Volume per atom, basal-plane lattice thermal conductivity at 300 K and density of crystals of space group I-4m2

The table holds calculated volume per atom, basal-plane lattice thermal conductivity at 300 K and density. It covers 15 crystals of space group I-4m2. The calculations used PET-MAD-S 1.6+D3(BJ) in UPET 0.3.1. The mean atomic mass is taken directly from the formula.

```
crystal    volume per atom (Å³)  basal-plane lattice thermal conductivity at 300 K (W/(m K))  mean atomic mass (u)  density (g/cm³)
Ga3In2N5                   12.8                                                           94                  50.9            6.585
B3AsN2                      8.0                                                           72                  22.6            4.708
AlB2Sb3                    21.2                                                           66                  69.0            5.396
Be8Se5S3                   15.9                                                           62                  35.2            3.686
Ga3In2P5                   22.0                                                           50                  59.4            4.481
AlGa2Sb3                   28.6                                                           41                  88.6            5.138
Al3Sb2P                    25.9                                                           32                  59.2            3.805
Ga3In2As5                  24.6                                                           20                  81.3            5.489
ZrHfSi2O8                  10.8                                                           16                  37.8            5.818
Ga3In2Sb5                  30.8                                                           14                 104.8            5.654
AlIn2Sb3                   32.5                                                           12                 103.7            5.295
Mg3Te2Se                   30.5                                                           12                  67.8            3.689
Mg3Te2S                    29.1                                                           12                  60.0            3.430
Cd3Te2Se                   32.4                                                            4                 111.9            5.730
Cd3Te2S                    31.1                                                            3                 104.1            5.556
```

The basal-plane lattice thermal conductivity at 300 K is highest for Ga3In2N5, 94 W/(m K), and lowest for Cd3Te2S, 3 W/(m K). In most cases a higher basal-plane lattice thermal conductivity at 300 K goes with a smaller volume per atom. This is a tendency, not a law. Compare Ga3In2P5 and ZrHfSi2O8. The basal-plane lattice thermal conductivity at 300 K of Ga3In2P5 is higher: 50 W/(m K) against 16 W/(m K). But its volume per atom is larger: 22.0 Å³ against 10.8 Å³. AlGa2Sb3 is also an exception. Its basal-plane lattice thermal conductivity at 300 K is higher than that of Ga3In2As5, 41 W/(m K) against 20 W/(m K). Yet its volume per atom is larger: 28.6 Å³ against 24.6 Å³. Crystals that contain tellurium: 4 entries, mean basal-plane lattice thermal conductivity at 300 K 8 W/(m K). All others: mean basal-plane lattice thermal conductivity at 300 K 44 W/(m K).